The table lists the elastic constant C13, elastic constant C44 and formation energy of 13 crystals of space group P3m1, calculated with MACE-MPA-0 in MACE 0.3.16.

| crystal | C13 (GPa) | C44 (GPa) | formation energy (eV/atom) |
|---|---|---|---|
| LuY2ScO6 | 101.0 | 79 | -3.6423 |
| LuInO3 | 113.8 | 70 | -2.6774 |
| Zn3CuO4 | 95.7 | 26 | -1.3010 |
| TiTa2NbN4 | 165.9 | 146 | -1.2715 |
| TaNb4CrN6 | 171.3 | 35 | -0.9349 |
| Mg3HgTe2S2 | 26.9 | 13 | -0.8781 |
| LiCrAsI | 20.1 | 11 | -0.3842 |
| AlGa3SbAs3 | 29.7 | 23 | -0.2886 |
| AlB2AsP2 | 59.7 | 44 | -0.1355 |
| GaBSbP | 30.5 | 33 | -0.0023 |
| AlInBAs3 | 44.8 | 22 | 0.0457 |
| Co2CuW | 93.5 | 56 | 0.2557 |
| Ge5Pb2C | 40.7 | 16 | 0.5374 |

Of the crystals listed, TiTa2NbN4 has the highest elastic constant C44, 146 GPa, and LiCrAsI has the lowest, 11 GPa. As a rule, a higher elastic constant C44 goes with a higher elastic constant C13, though not in every case. Compare LuY2ScO6 (elastic constant C44 79 GPa, elastic constant C13 101.0 GPa) with TaNb4CrN6 (elastic constant C44 35 GPa, elastic constant C13 171.3 GPa). The elastic constant C44 is higher for LuY2ScO6, but the elastic constant C13 is lower, contrary to the tendency. A calculated result does not establish that a crystal can be made, and some of the crystals considered here exist only on paper.